Calculated band gap and electron affinity for films that contain silicon

For 13 films that contain silicon, I calculated the band gap and electron affinity with PBEsol in GPAW, and the results are in the table below.

```
crystal	crystal structure	film	band gap (eV)	electron affinity (eV)
SiO2(110)	C222_1	8.7 Å	5.20	3.078
Sc2TiSiO7(010)	Cm	8.7 Å	3.87	2.525
Al2Si2O7(001)	C2/c	4.4 Å	3.84	2.462
Sc2Si2O7(110)	C2/m	5.1 Å	3.73	3.281
Mg2SiGeO6(100)	–	10 Å, Ge at the surface	2.70	3.998
Si2SeO3(0001)	–	7 Å, Se at the surface	2.35	4.113
SiGe2Sn(110)	I-42d	6.2 Å, H-capped	1.27	3.393
SiSn(010)	Cm	8.4 Å, H-capped	1.00	3.442
SiGe(0001)	R-3m	19.2 Å, H-capped	0.70	3.807
TiSiO4(110)	Imm2	4.9 Å	0.63	5.557
Si3GeC2(100)	Imm2	9.6 Å	0.56	4.760
Si3Br(0001)	–	10 Å, H-capped, Br at the surface	0.56	4.534
BaTlSiH(11-20)	P3m1	11.3 Å	0.34	3.418
```

Crystals with a larger band gap mostly have a smaller electron affinity, though not in every case. Si2SeO3(0001) doesn't follow this. Its band gap is larger than that of BaTlSiH(11-20) (2.35 eV against 0.34 eV), yet its electron affinity, 4.113 eV, is larger than the 3.418 eV of BaTlSiH(11-20). Likewise, SiO2(110) has a larger band gap than Al2Si2O7(001), 5.20 eV against 3.84 eV, but a larger electron affinity, 3.078 eV against 2.462 eV. TiSiO4(110) has the largest electron affinity in the table, at 5.557 eV, and Al2Si2O7(001) the smallest, at 2.462 eV.